Results for films that contain titanium: surface energy and mean nearest-neighbour distance

The table lists surface energy and mean nearest-neighbour distance for 15 films that contain titanium, calculated with SevenNet-0 in SevenNet 0.13.0.

```
crystal,crystal structure,film,surface energy (J/m²),mean nearest-neighbour distance (Å)
TiIrO4(100),I-4m2,7.7 Å,0.589,1.9126
KLaTiO4(100),P4/nmm,9.5 Å,0.739,2.1159
MgTi2O5(001),Cmcm,5.1 Å,1.060,1.8271
Ti3Pb(0001),P6_3/mmc,7.1 Å,1.201,2.8735
Ti5CN4(010),Immm,6.4 Å,1.474,2.0749
HfTi2CN2(010),Imm2,6.5 Å,1.560,2.1134
TiSi2(010),Fddd,4.1 Å,1.585,2.5108
Ti2CN(110),P4/mmm,6.4 Å,1.630,2.0790
TiTaSi4(010),Amm2,5.3 Å,1.742,2.4976
TiNiSi(010),Pnma,3.7 Å,1.851,2.3262
Ti2N(001),I4_1/amd,8.8 Å,1.927,2.0259
TiCo2MoSi2(100),Pmn2_1,7.2 Å,2.115,2.3553
TiNb(100),Cmmm,4.9 Å,2.125,2.7424
Hf2TiCN2(11-20),P3m1,6.3 Å,2.422,2.0671
TiB2(11-20),P6/mmm,9.1 Å,3.327,1.9305
```

No clear trend links mean nearest-neighbour distance to surface energy in this table. Of all entries, MgTi2O5(001) shows the smallest mean nearest-neighbour distance, 1.8271 Å, and Ti3Pb(0001) the largest mean nearest-neighbour distance, 2.8735 Å. Compare TiIrO4(100) and TiB2(11-20). Their mean nearest-neighbour distances nearly match at 1.9126 Å and 1.9305 Å, while their surface energies stand clearly apart at 0.589 J/m² and 3.327 J/m².